Here you find 9 films with (100) faces. For each of them, the work function, mean nearest-neighbour distance and band gap were calculated with r2SCAN in VASP, and the table shows the results.

| crystal | crystal structure | film | work function (eV) | mean nearest-neighbour distance (Å) | band gap (eV) |
|---|---|---|---|---|---|
| RuC2(100) | Pmmn | 6.4 Å | 4.75 | 1.63 | 0.000 |
| YNi2B2C(100) | I4/mmm | 5.3 Å | 4.04 | 1.82 | 0.000 |
| TiRuO4(100) | P-42_1m | 9.3 Å | 6.48 | 1.87 | 0.000 |
| NiPdSi2(100) | P2_1 | 9.0 Å | 4.99 | 2.35 | 0.000 |
| ZrCuSiP(100) | P4/nmm | 5.3 Å | 4.72 | 2.43 | 0.000 |
| ZrCuSiAs(100) | P4/nmm | 3.6 Å | 4.75 | 2.47 | 0.000 |
| TiAl(100) | P4/nmm | 9.8 Å | 3.47 | 2.73 | 0.000 |
| MgSc2Ga2(100) | P4/mbm | 7.2 Å | 3.68 | 2.77 | 0.000 |
| BaMgSi(100) | P4/nmm | 11.5 Å | 2.86 | 2.94 | 0.000 |

On the whole, the work function falls as the mean nearest-neighbour distance rises: where the mean nearest-neighbour distance is larger, the work function is mostly smaller. One exception is ZrCuSiAs(100), whose mean nearest-neighbour distance of 2.47 Å is larger than the 1.82 Å of YNi2B2C(100), whilst its work function, 4.75 eV, is larger than 4.04 eV. With 2.94 Å, the mean nearest-neighbour distance of BaMgSi(100) is the largest in this table. The mean nearest-neighbour distance of RuC2(100), 1.63 Å, is the smallest.